A survey of antimony-doped crystals that contain nitrogen: computed substitution energy and distance to the site's neighbours

The table below collects the substitution energy and distance to the site's neighbours of 11 antimony-doped crystals that contain nitrogen, all of which were calculated at the PET-OMAD-S level with UPET 0.3.1.

```
crystal,crystal structure,defect,substitution energy (eV),mean distance to neighbours (Å)
VRuCN,P3m1,"Sb-doped, cell of 32 atoms",7.2,2.18
TiTaCN,P4/mmm,"Sb-doped, cell of 32 atoms",6.8,2.20
Zr2TaNbN4,Pmm2,"Sb-doped, cell of 32 atoms",5.6,2.34
Hf2NbN3,P-3m1,"Sb-doped, cell of 24 atoms",5.6,2.30
Ta3CN2,P-6m2,"Sb-doped, cell of 24 atoms",5.6,2.38
Nb8N5,Cmmm,"Sb-doped, cell of 26 atoms",4.7,2.34
ZrTiTe2N,–,"Sb-doped, sheet, cell of 35 atoms",4.6,2.83
WMoN2,Pmm2,"Sb-doped, cell of 32 atoms",3.2,2.37
Si2GeN4,R3m,"Sb-doped, cell of 28 atoms",2.8,1.96
Al2Ga2AsPN2,P2,"Sb-doped, cell of 32 atoms",1.8,2.52
Ga2InN3,P3m1,"Sb-doped, cell of 36 atoms",1.7,2.17
```

The largest distance to the site's neighbours in the set belongs to Sb-doped ZrTiTe2N (2.83 Å), and the smallest to Sb-doped Si2GeN4 (1.96 Å). No consistent connection between the substitution energy and the distance to the site's neighbours emerges from these data.